Table of crystals that contain antimony with density, volume per atom and formation energy

Below are 9 crystals that contain antimony. Their density, volume per atom and formation energy were calculated with r2SCAN+D4. The program was the unnamed code. The mean atomic mass is not a result of the calculations. It follows from the formula.

```
crystal	structure	density (g/cm³)	mean atomic mass (u)	volume per atom (Å³)	formation energy (eV/atom)
AlGa4InSb6	R3	5.391	95.94	29.549	-0.20
Sb4Te3S3	C2/m	5.437	96.60	29.502	-0.17
GaIn2Sb3	P3m1	5.622	110.77	32.716	-0.20
Ga5InSb6	P3m1	5.608	99.50	29.464	-0.19
ZnSb2	Pa-3	6.947	102.97	24.610	0.14
GaBSbN	P-6m2	4.717	54.08	19.036	0.58
GaSb	zinc blende	5.591	95.74	28.438	-0.21
GaIn3Sb4	Pmm2	5.646	112.65	33.134	-0.21
Sb2Se3	R-3m	5.838	96.09	27.333	-0.27
```

Crystals with a higher density mostly have a higher mean atomic mass as well. The tendency does not hold for ZnSb2 and GaIn3Sb4. The density of ZnSb2 is 6.947 g/cm³, that of GaIn3Sb4 is 5.646 g/cm³. The mean atomic mass of ZnSb2 is 102.97 u, that of GaIn3Sb4 is 112.65 u, so it is lower for ZnSb2. GaIn3Sb4 is less dense than ZnSb2 even with heavier atoms. Density is the mean atomic mass divided by the volume per atom. The volume per atom is 33.134 Å³ for GaIn3Sb4 and 24.610 Å³ for ZnSb2. The volume difference is what makes GaIn3Sb4 less dense. The density ranges from 4.717 g/cm³ for GaBSbN to 6.947 g/cm³ for ZnSb2.